# Table of computed defect formation energy and maximum shift of a host atom for point defects in crystals that contain gold

For 10 point defects in crystals that contain gold, the defect formation energy and maximum shift of a host atom given here were obtained from calculations with PBEsol, performed in VASP.

```
crystal	crystal structure	defect	defect formation energy (eV)	max. shift of a host atom (Å)
InAgAu	half-Heusler	Ag-on-Au antisite, cell of 24 atoms	0.5	0.0
BaAu2	P6/mmm	Au vacancy, cell of 35 atoms	-0.1	0.1
Ni2AuSn	Heusler	Ni-on-Sn antisite, cell of 32 atoms	1.5	0.1
CdAuSb	half-Heusler	Cd interstitial, cell of 25 atoms	1.6	0.1
NaAu2	cubic Laves	Na vacancy, cell of 23 atoms	1.5	0.2
BaInAuAs2	P3m1	Au-on-As antisite (3-fold site), cell of 30 atoms	0.6	0.2
AgAuTe4	P2/c	H interstitial, cell of 25 atoms	0.6	0.3
AuBiTe4	P2/m	Au vacancy, cell of 23 atoms	0.7	0.3
Au2PbP2	Cmcm	Au vacancy (3-fold site), cell of 29 atoms	0.8	1.0
CsAuCl3	I4/mmm	Cu interstitial, cell of 31 atoms	0.7	1.3
```

Of all the entries, the Cd interstitial in CdAuSb shows the highest defect formation energy (1.6 eV), while the Au vacancy in BaAu2 shows the lowest defect formation energy (−0.1 eV). Within this table, the defect formation energy and the maximum shift of a host atom show no clear relation to each other. The defects are treated as neutral, and their energies refer to the exchange of atoms with the pure elements.